For each of 7 crystals of space group P3m1, the workflow calculated the band gap and volume per atom with SCAN+rVV10, using VASP. The results are collected in the following table.

| crystal | band gap (eV) | volume per atom (Å³) |
|---|---|---|
| GaInSbP | 0.0 | 26.96 |
| AlIn3As4 | 0.4 | 26.63 |
| AgGaS2 | 1.1 | 18.51 |
| AlGaIn4N6 | 0.5 | 13.88 |
| InSiCN | 1.9 | 12.51 |
| Al2GaInN4 | 1.4 | 11.81 |
| GeSiC2 | 2.0 | 11.06 |

The largest band gap in this set belongs to GeSiC2 (2.0 eV), and the smallest band gap belongs to GaInSbP (0.0 eV). As a broad tendency, the crystals with a larger volume per atom are the ones with a smaller band gap, though not in every case. One exception is AgGaS2 compared with AlGaIn4N6. Although the volume per atom of AgGaS2 is larger, at 18.51 Å³ against 13.88 Å³, its band gap of 1.1 eV is larger than the 0.5 eV of AlGaIn4N6.